The density of states near the Fermi level and surface energy of films with (001) faces

For 9 films with (001) faces, the following table gives the density of states near the Fermi level and surface energy as calculated with LDA in CP2K.

```
crystal      crystal structure    film  DOS within 0.2 eV of the Fermi level (states/eV per atom)  surface energy (J/m²)
Cu(001)                    fcc   7.1 Å                                                       0.31                   1.96
TiSi2(001)                Cmcm   9.0 Å                                                       0.34                   1.97
LaC2(001)               I4/mmm   9.8 Å                                                       0.37                   1.08
Al(001)                    fcc   6.0 Å                                                       0.44                   1.15
NiSn(001)                 Pnma   8.7 Å                                                       0.58                   1.33
MnSe(001)            rock salt  12.8 Å                                                       0.59                   0.58
MnP(001)                  Pnma   5.8 Å                                                       0.79                   2.61
CuS2(001)                 Pa-3   5.7 Å                                                       0.83                   0.49
Ni2Cu3(001)               C2/m  11.8 Å                                                       0.99                   2.99
```

No crystal here goes above the density of states near the Fermi level of Ni2Cu3(001), which is 0.99 states/eV per atom, or below that of Cu(001), which is 0.31 states/eV per atom. Sorting by density of states near the Fermi level leaves the surface energy scattered without a clear pattern.